### Computed change in volume per atom and substitution energy of point defects in crystals that contain platinum

The following change in volume per atom and substitution energy of 10 point defects in crystals that contain platinum were calculated with UPET at the PET-OMat-S level.

```
crystal	crystal structure	defect	change in volume (%)	substitution energy (eV)
InPt5Si	P4/mmm	C-doped, cell of 28 atoms	-0.67	4.75
AlPtMo6	Pm-3	In-doped, cell of 32 atoms	1.08	1.86
Mg3AlPt2	Fd-3m	Cu-doped, cell of 24 atoms	-0.27	1.85
Sc4GaPt3	R-3m	In-doped, cell of 32 atoms	1.07	0.51
Pt2Ge	P-62m	Au-doped, cell of 27 atoms	0.35	0.43
LaPt2Si2	Cmme	Ga-doped, cell of 30 atoms	0.98	0.27
NiPt	P4/mmm	Pd-doped, cell of 32 atoms	-0.06	0.21
Ga2Pt	antifluorite	Zn-doped, cell of 24 atoms	-0.15	0.21
Pt3Te4	R-3m	Se-doped, cell of 28 atoms	-0.80	0.12
PtMo3	Pm-3n	Nb-doped, cell of 32 atoms	0.52	-0.34
```

Among these crystals, the highest substitution energy belongs to C-doped InPt5Si and the lowest substitution energy to Nb-doped PtMo3. In this set, changes in volume per atom and substitution energies vary without any clear connection.

Defect energies are given for neutral defects, with atoms exchanged with the pure elements.